Calculated volume per atom, density, maximum zone-centre phonon frequency without LO shift and minimum optical phonon frequency for crystals that contain tin

Here we look at 6 crystals that contain tin. Their volume per atom, density, maximum zone-centre phonon frequency without LO shift and minimum optical phonon frequency were calculated with AM05, using VASP 6.6.1, and are given in the table.

| crystal | structure | volume per atom (Å³) | density (g/cm³) | max. phonon at Γ, no LO shift (cm⁻¹) | min. optical phonon at Γ (cm⁻¹) |
|---|---|---|---|---|---|
| SnSe2 | I-42d | 33.352 | 4.591 | 240.0 | 33.58 |
| SnPb3Te4 | C2/m | 33.096 | 7.844 | 107.5 | 34.73 |
| La3SnO | Pm-3m | 24.882 | 7.360 | 360.1 | 98.10 |
| Si7Sn | Pm | 21.634 | 3.025 | 495.9 | -67.33 |
| TiSn | NiAs type | 21.335 | 6.482 | 278.4 | 115.39 |
| SnO2 | rutile | 12.245 | 6.812 | 743.4 | 107.81 |

The volume per atom ranges from 12.245 Å³ for SnO2 up to 33.352 Å³ for SnSe2. Most of the time, the crystals whose maximum zone-centre phonon frequency without LO shift is higher are the ones whose volume per atom is smaller. One case that goes against this is SnSe2 compared with SnPb3Te4. With a maximum zone-centre phonon frequency without LO shift of 240.0 cm⁻¹ against 107.5 cm⁻¹, SnSe2 has the higher maximum zone-centre phonon frequency without LO shift, but its volume per atom of 33.352 Å³ is larger than the 33.096 Å³ of SnPb3Te4.

Negative entries in this phonon table are imaginary frequencies written with a minus sign. They show that the structure isn't stable as it is.